## Bulk modulus, longitudinal speed of sound and minimum optical phonon frequency for a set of crystals of four elements

The table lists the bulk modulus, longitudinal speed of sound and minimum optical phonon frequency of 12 crystals of four elements, calculated with PBE in VASP 6.6.1.

| crystal | structure | bulk modulus (GPa) | longitudinal speed of sound (km/s) | min. optical phonon at Γ (cm⁻¹) |
|---|---|---|---|---|
| MgAlInO4 | R3m | 157.1 | 7.206 | 117.72 |
| CdPbTeSe | R3m | 47.5 | 3.114 | 42.64 |
| AlIn2As2P | Cm | 58.2 | 4.670 | 59.15 |
| Li2MnCoP2 | P-4m2 | 77.9 | 6.057 | 232.66 |
| ZnSnAsP | Cc | 59.4 | 4.649 | 68.04 |
| ZnAl3FeNi3 | P4mm | 161.3 | 6.350 | 114.10 |
| Mg2ZrGeO6 | R3 | 149.1 | 7.261 | 196.65 |
| Y2ScNbO7 | Cm | 109.0 | 6.220 | 89.95 |
| Mg3Zn2CdS6 | P3m1 | 58.9 | 5.316 | 31.20 |
| HgSiSbN | P3m1 | 60.3 | 3.682 | 37.45 |
| Zn4SiSnO8 | F-43m | 156.8 | 6.049 | 69.06 |
| KBa4P3O | I4/mcm | 30.6 | 3.577 | 53.85 |

Crystals with a higher minimum optical phonon frequency tend to have a higher longitudinal speed of sound. KBa4P3O deviates from this trend: its minimum optical phonon frequency (53.85 cm⁻¹) exceeds that of Mg3Zn2CdS6 (31.20 cm⁻¹), yet its longitudinal speed of sound (3.577 km/s) is lower than that of Mg3Zn2CdS6 (5.316 km/s). The minimum optical phonon frequency ranges from 31.20 cm⁻¹ for Mg3Zn2CdS6 to 232.66 cm⁻¹ for Li2MnCoP2. These calculations do not establish whether all of these crystals can be synthesised. Some are known only as computed structures.